This table collects calculated elastic constant C44, density and Fermi velocity for 13 crystals of three elements, obtained with LDA in GPAW 26.7.0.

| crystal | structure | C44 (GPa) | density (g/cm³) | mean Fermi velocity (×10⁵ m/s) |
|---|---|---|---|---|
| Ti2MnCr | Heusler | 26 | 6.66 | 3.408 |
| Fe2CoGe | F-43m | 144 | 9.31 | 3.425 |
| Al2CoIr | P4/mmm | 146 | 10.48 | 3.517 |
| ZrVC2 | P4/mmm | 168 | 6.53 | 4.101 |
| VSiGe | I4mm | 183 | 6.39 | 4.910 |
| WSiGe | I4mm | 182 | 11.34 | 4.989 |
| YCdPb | half-Heusler | 9 | 8.50 | 5.280 |
| YZnPb | half-Heusler | 14 | 8.56 | 5.660 |
| MgNiAs | half-Heusler | 47 | 5.79 | 5.998 |
| HfTiN2 | P4/mmm | 145 | 10.29 | 7.803 |
| Ga2CuIr | Heusler | 57 | 12.34 | 7.915 |
| Al2NiCu | Heusler | 122 | 6.16 | 10.541 |
| Li2InAu | F-43m | 47 | 8.42 | 10.841 |

Among these crystals, the elastic constant C44 is highest for VSiGe (183 GPa) and lowest for YCdPb (9 GPa). The elastic constant C44 and the Fermi velocity appear unrelated across these crystals.

Fe2CoGe and HfTiN2 have nearly the same elastic constant C44 (144 GPa and 145 GPa) but clearly different Fermi velocities (3.425 ×10⁵ m/s and 7.803 ×10⁵ m/s). Crystals that contain germanium, 3 in number, have a mean elastic constant C44 of 170 GPa, while the rest average 78 GPa.